**Crystals that contain iron and their calculated degree of spin polarisation near the Fermi level and density of states near the Fermi level**

Calculated values of degree of spin polarisation near the Fermi level and density of states near the Fermi level are given below for 6 crystals that contain iron. All were obtained with r2SCAN using the unnamed code. The calculations were performed on structures previously relaxed at the PBEsol level.

| crystal | degree of spin polarisation (%) | DOS within 0.2 eV of the Fermi level (states/eV per atom) |
|---|---|---|
| Fe2B (I4/mcm) | 36.14 | 0.48 |
| FeCo (P2_1/m) | 52.71 | 0.56 |
| FePd (C2/m) | 59.49 | 0.59 |
| Fe2Ni2N (P4/mmm) | 63.04 | 0.62 |
| FeCo5 (P-6m2) | 69.81 | 0.82 |
| FeNi6Pt (P4/mmm) | 66.96 | 0.97 |

Among the crystals listed, FeNi6Pt has the highest density of states near the Fermi level, at 0.97 states/eV per atom, and Fe2B the lowest, at 0.48 states/eV per atom. Where the degree of spin polarisation near the Fermi level is higher, the density of states near the Fermi level is, as a rule, higher too. This tendency is not followed by FeCo5 and FeNi6Pt. Although FeCo5 has the higher degree of spin polarisation near the Fermi level (69.81 % against 66.96 %), its density of states near the Fermi level is lower (0.82 states/eV per atom against 0.97 states/eV per atom).